**Point defects in crystals that contain tellurium: calculated maximum atomic spin moment, distance to the site's neighbours and change in volume per atom**

The following table summarises calculated maximum atomic spin moment, distance to the site's neighbours and change in volume per atom for 6 point defects in crystals that contain tellurium, obtained with PBE+D3(BJ) in GPAW 26.7.0.

```
crystal      crystal structure                      defect  max. spin moment of an atom (μB)  mean distance to neighbours (Å)  change in volume (%)
MoTe4Br                    P-1  Cl-doped, cell of 24 atoms                               0.3                             2.76                −0.988
VWTe2S2                   P3m1                    12.5% Br                               0.5                             2.60                −1.874
VMoTe2S2                 P-6m2                      25% Cl                               0.7                             2.59                 1.769
NbMoTe2Se2               P-6m2                       25% V                               0.9                             2.54                −0.717
Ga2In2TeSe3               P3m1  Mn-doped, cell of 32 atoms                               3.8                             2.47                −1.431
TiWTe2S2                 P-6m2                      25% Cl                               0.6                             2.46                −2.572
```

- The two ends of the range in maximum atomic spin moment are marked by Mn-doped Ga2In2TeSe3, with 3.8 μB, and by Cl-doped MoTe4Br, with 0.3 μB.
- In these crystals, a larger distance to the site's neighbours generally goes along with a smaller maximum atomic spin moment.
- Comparing NbMoTe2Se2 with 25% V with TiWTe2S2 with 25% Cl shows a departure from the tendency: NbMoTe2Se2 with 25% V has the larger distance to the site's neighbours (2.54 Å versus 2.46 Å) but the larger maximum atomic spin moment (0.9 μB versus 0.6 μB).
- Although the distance to the site's neighbours of Mn-doped Ga2In2TeSe3 (2.47 Å) is close to that of TiWTe2S2 with 25% Cl (2.46 Å), the maximum atomic spin moment is 3.8 μB for the one and 0.6 μB for the other.